# Crystals that contain niobium: bulk modulus and mean nearest-neighbour distance

We run VASP 6.6.1 with PBE on 10 crystals that contain niobium and report their calculated bulk modulus and mean nearest-neighbour distance in the table. The column for mean atomic mass follows directly from each formula and involves no calculation of the crystal.

\begin{tabular}{lrrrr}
\hline
crystal & structure & bulk modulus (GPa) & mean nearest-neighbour distance (Å) & mean atomic mass (u) \\
\hline
NbV3 & Fm-3m & 176.8 & 2.67 & 61.4 \\
ScNbGe2O6 & Amm2 & 78.5 & 1.93 & 37.9 \\
TaNb3C4 & Pm-3m & 308.0 & 2.24 & 63.5 \\
K2NbBiO6 & Fm-3m & 131.4 & 2.19 & 47.6 \\
NaNbO3 & P4/mbm & 132.4 & 2.10 & 32.8 \\
Nb2AsP3 & Cm & 145.1 & 2.51 & 58.9 \\
Sc2TaNbN4O2 & Amm2 & 147.1 & 1.96 & 45.2 \\
NbVSi2 & Pmmm & 165.4 & 2.55 & 50.0 \\
TiNbMo2 & C2/m & 194.4 & 2.72 & 83.2 \\
TiNbRu2 & Heusler & 225.7 & 2.71 & 85.7 \\
\hline
\end{tabular}

At 308.0 GPa, the bulk modulus of TaNb3C4 exceeds that of every other crystal here, and at 78.5 GPa, the bulk modulus of ScNbGe2O6 falls below all the rest. A higher bulk modulus tends to go with a higher mean atomic mass in this set. An exception is TaNb3C4, whose bulk modulus of 308.0 GPa is higher than that of TiNbMo2 (194.4 GPa), while its mean atomic mass, 63.5 u, is lower than that of TiNbMo2, 83.2 u. Splitting the table, we find a mean bulk modulus of 122.3 GPa for the 4 crystals that contain oxygen and of 202.6 GPa for all others.